The following table contains 19 films that contain niobium. For each, the work function and density of states near the Fermi level were computed with LDA in VASP. All calculations were performed on structures that had been relaxed beforehand with r2SCAN.

| crystal | crystal structure | film | work function (eV) | DOS within 0.2 eV of the Fermi level (states/eV per atom) |
|---|---|---|---|---|
| Nb2Ni(100) | I4/mcm | 6.2 Å | 3.9 | 1.504 |
| NbVC(11-20) | P3m1 | 4.5 Å | 3.8 | 0.906 |
| NbMo(110) | CsCl type | 13.6 Å | 4.8 | 0.823 |
| NbNi4P2(001) | P4_2/mnm | 8.8 Å | 5.0 | 0.785 |
| NbSi2(0001) | P6_222 | 11.0 Å | 4.3 | 0.775 |
| Nb4Sn3(101) | I4/mmm | 10.6 Å | 4.0 | 0.764 |
| TiNbN2(001) | I4_1/amd | 4.3 Å | 3.3 | 0.735 |
| Nb3S4(0001) | P6_3/m | 8.4 Å | 4.6 | 0.675 |
| Nb2Mo3(100) | C2/m | 19.4 Å | 4.3 | 0.648 |
| Nb2PC(11-20) | P6_3/mmc | 8.2 Å | 4.4 | 0.648 |
| HfNb2MoC4(010) | C2/m | 7.9 Å | 4.1 | 0.531 |
| TiNbO4(100) | Cmmm | 13.2 Å | 5.2 | 0.513 |
| Zr3HfNbN5(010) | Imm2 | 4.5 Å | 3.1 | 0.503 |
| Zr2NbCN2(010) | Imm2 | 4.5 Å | 3.1 | 0.433 |
| NbAlN2(11-20) | R-3m | 5.8 Å | 4.1 | 0.422 |
| TaNb2CN2(110) | I4mm | 8.8 Å | 3.8 | 0.410 |
| Ta2NbCN2(010) | Amm2 | 18.3 Å | 4.8 | 0.372 |
| Ta5NbC3N3(010) | Amm2 | 13.6 Å | 4.8 | 0.351 |
| TaNb2Al9(001) | Immm | 17.2 Å | 4.5 | 0.346 |

No clear relation between the work function and the density of states near the Fermi level can be seen in this table. Among the crystals in the table, 4 contain tantalum. Their mean density of states near the Fermi level is 0.370 states/eV per atom, while that of the rest is 0.711 states/eV per atom.